Calculated values of Debye temperature and bulk modulus across crystals of three elements

The table that follows reports the Debye temperature and bulk modulus of 10 crystals of three elements, each calculated with PBEsol+D3(BJ) in SIESTA.

```
crystal   structure  elastic Debye temperature (K)  bulk modulus (GPa)
GeSiC2         P3m1                          883.1               207.5
AlInO3          R3c                          630.4               177.8
SrMgO2       P4/mmm                          590.9               117.8
Al3P2N         P3m1                          563.5               104.4
ZnSnO3          R32                          448.6               173.0
Ga2AsP         P3m1                          371.6                79.3
Ga3As2P        P3m1                          360.2                76.6
Na4BrCl3      Pm-3m                          296.1                28.4
Ca4Te3Se      Pm-3m                          281.9                49.0
Cd2HgTe3       P3m1                          142.6                50.1
```

Among these crystals, GeSiC2 has the highest bulk modulus at 207.5 GPa, while Na4BrCl3 has the lowest at 28.4 GPa. In general, the bulk modulus is higher where the Debye temperature is higher, although the trend is not strict. An exception is Na4BrCl3: its Debye temperature is higher than that of Cd2HgTe3 (296.1 K against 142.6 K), yet its bulk modulus is lower (28.4 GPa against 50.1 GPa). Averaged over the 3 crystals that contain oxygen, the bulk modulus is 156.2 GPa, compared with 85.0 GPa for the remaining ones.